# Computed density of states near the Fermi level, maximum shift of a host atom and defect formation energy for a set of silicon vacancies

Each row of the table corresponds to one of 11 silicon vacancies and gives its density of states near the Fermi level, maximum shift of a host atom and defect formation energy. The values were calculated with PBE using the unnamed code.

\begin{tabular}{lrrrrr}
\hline
crystal & crystal structure & defect & DOS within 0.4 eV of the Fermi level (states/eV per atom) & max. shift of a host atom (Å) & defect formation energy (eV) \\
\hline
GdPdRuSi2 & I-4m2 & Si vacancy, cell of 24 atoms & 0.61 & 0.09 & 3.038 \\
Ti2Si3Ge & C2 & Si vacancy (next to 5 Si and 5 Ti), cell of 35 atoms & 0.46 & 0.13 & 2.382 \\
SnGeSiC & Pm & Si vacancy (next to 4 Ge), cell of 23 atoms & 0.16 & 1.52 & 0.341 \\
Zr2HfTiSi4 & Pm & Si vacancy (site 1 of 4), cell of 31 atoms & 0.48 & 0.11 & 2.649 \\
YTiSi & P4/nmm & Si vacancy, cell of 23 atoms & 1.06 & 0.04 & 3.226 \\
Si9C & I-4m2 & Si vacancy (site 5 of 5), cell of 49 atoms & 0.06 & 0.49 & 2.177 \\
Co2PtSi6 & Immm & Si vacancy (9-fold site), cell of 35 atoms & 0.35 & 0.05 & 1.472 \\
Si2GeC & Pmc2\_1 & Si vacancy (site 2 of 2), cell of 31 atoms & 0.13 & 1.07 & 1.174 \\
NbReSi & P-62m & Si vacancy (9-fold site), cell of 26 atoms & 0.46 & 0.11 & 2.147 \\
TiReSi & P-62m & Si vacancy (6-fold site), cell of 26 atoms & 0.59 & 0.15 & 4.246 \\
Pd3PtSiGe3 & Pm & Si vacancy, cell of 31 atoms & 0.29 & 0.16 & 1.160 \\
\hline
\end{tabular}

A higher defect formation energy mostly goes together with a higher density of states near the Fermi level in this set, with some exceptions. An example that runs the other way is the Si vacancy in Si9C, whose defect formation energy of 2.177 eV is higher than the 1.160 eV of the Si vacancy in Pd3PtSiGe3, while its density of states near the Fermi level, 0.06 states/eV per atom, is lower than the 0.29 states/eV per atom found for the Si vacancy in Pd3PtSiGe3.

Averaged over the 4 crystals that contain titanium, the defect formation energy is 3.126 eV. For the remaining crystals the mean is 1.644 eV. The defect formation energy ranges from 0.341 eV for the Si vacancy in SnGeSiC up to 4.246 eV for the Si vacancy in TiReSi.